Crystals of two elements and their computed volume per atom and density

For 13 crystals of two elements I ran PBEsol+D4 calculations in VASP. The table shows the resulting volume per atom and density.

```
crystal    structure  volume per atom (Å³)  density (g/cm³)
HfO2        P4_2/nmc                 10.68             10.9
HfO2          rutile                 12.24              9.5
PbF2        fluorite                 16.90              8.0
PbS          WC type                 25.17              7.9
TaS2       CdI2 type                 18.07              7.5
NiSb     zinc blende                 21.90              6.8
TiC        rock salt                  9.80              5.1
Al3Cu2         P-3m1                 14.22              4.9
Ti3Al          Fm-3m                 16.03              4.4
TiAl         WC type                 15.99              3.9
CaO           I4_1md                 13.35              3.5
AlN         wurtzite                 10.31              3.3
KCl        rock salt                 29.99              2.1
```

As far as I can tell, the density doesn't follow the volume per atom here, in either direction. The relation is simple: density equals mean atomic mass over volume per atom, and with u and Å³ the conversion to g/cm³ is a factor of 1.6605.

The mean density is 4.1 g/cm³ among the 4 crystals that contain aluminium, against 6.8 g/cm³ among those that don't. Of all the entries, HfO2 (P4_2/nmc) comes out with the highest density (10.9 g/cm³), while the lowest density belongs to KCl (2.1 g/cm³).